Change in volume per atom, distance to the site's neighbours and maximum gap near the Fermi level of point defects in crystals that contain nitrogen

For 14 point defects in crystals that contain nitrogen, the change in volume per atom, distance to the site's neighbours and maximum gap near the Fermi level were calculated with PBE, using Quantum ESPRESSO. The results are given in the following table.

| crystal | crystal structure | defect | change in volume (%) | mean distance to neighbours (Å) | max. gap near the Fermi level (eV) |
|---|---|---|---|---|---|
| Al2PN | Cm | O-doped, −2.25% biaxial strain in the (10-10) plane, cell of 32 atoms | -1.6 | 2.034 | 0.2 |
| Ga3InN4 | P3m1 | Si-doped, cell of 32 atoms | -0.5 | 1.825 | 0.4 |
| Y2GaInN4 | P-42m | Cd-doped, cell of 32 atoms | 0.1 | 2.327 | 0.6 |
| Sc2InN3 | C2/m | 16.7% C | 2.0 | 2.317 | 0.7 |
| Sc3Al2N5 | R-3m | 20% O | 0.6 | 2.250 | 0.9 |
| YScInN3 | C2/m | 25% Ge | -0.5 | 2.306 | 1.0 |
| ScInN2 | R-3m | Zr-doped, cell of 32 atoms | -0.2 | 2.268 | 1.1 |
| GaN | zinc blende | Hg-doped, cell of 32 atoms | 2.6 | 2.235 | 1.1 |
| GaAlN2 | R3m | Pb-doped, cell of 28 atoms | 4.3 | 2.264 | 1.3 |
| Zr3Sn3N8 | R-3m | O-doped, cell of 28 atoms | 0.8 | 2.258 | 1.4 |
| Si3N4 | I-43d | 16.7% Sb | 11.6 | 2.056 | 1.7 |
| Y2CBrN3 | Cmmm | 16.7% O | 4.4 | 1.216 | 1.7 |
| ScAlGa2N4 | P3m1 | Zr-doped, cell of 32 atoms | 0.9 | 2.071 | 2.3 |
| Si2GeN4 | P2_1/m | 6.25% S | 5.4 | 2.235 | 2.7 |

Among these crystals the distance to the site's neighbours is largest for Cd-doped Y2GaInN4 (2.327 Å) and smallest for Y2CBrN3 with 16.7% O (1.216 Å). The maximum gap near the Fermi level does not follow the distance to the site's neighbours in any evident way here. With a distance to the site's neighbours of 2.250 Å, Sc3Al2N5 with 20% O is close to Si2GeN4 with 6.25% S (2.235 Å). The maximum gap near the Fermi level of the two is nonetheless quite different, 0.9 eV for Sc3Al2N5 with 20% O and 2.7 eV for Si2GeN4 with 6.25% S.